### Density, effective hole mass, minimum direct gap and formation energy for a set of crystals that contain antimony

Calculations with PBEsol in VASP 6.6.1 gave the density, effective hole mass, minimum direct gap and formation energy of 9 crystals that contain antimony, which are listed here.

```
crystal             density (g/cm³)  hole mass (mₑ)  minimum direct gap (eV)  formation energy (eV/atom)
Al4InSb5 (Cm)                   4.6            0.16                    1.026                      -0.102
Al2GaSb3 (Imm2)                 4.7            0.13                    0.895                      -0.110
AlIn3SbP3 (R3m)                 4.7            0.15                    0.347                      -0.193
Ga5SbP4 (I-4m2)                 4.6            0.18                    0.679                      -0.305
Al4Ga4SbP7 (Pm)                 3.5            0.23                    0.444                      -0.420
CsSb (P2_1/c)                   4.6            0.48                    0.580                      -0.465
BaCaMg4Sb4 (P2/m)               4.2            0.23                    0.777                      -0.739
PbSbAsO6 (P312)                 6.7            0.64                    2.395                      -1.438
GaPb2SbO6 (P4/mmm)              9.3            0.78                    0.721                      -1.457
```

Across the table, the formation energy generally falls as the effective hole mass rises. The tendency does not hold for Al4InSb5 and Al2GaSb3. Although Al4InSb5 has the larger effective hole mass, 0.16 mₑ compared with 0.13 mₑ, its formation energy of -0.102 eV/atom is higher than the -0.110 eV/atom of Al2GaSb3. The effective hole mass ranges from 0.13 mₑ for Al2GaSb3 to 0.78 mₑ for GaPb2SbO6. Crystals that contain aluminium, 4 in number, average an effective hole mass of 0.17 mₑ. The rest average 0.46 mₑ. Some of these crystals exist only on paper, and calculations of this type do not tell whether all of them can be made.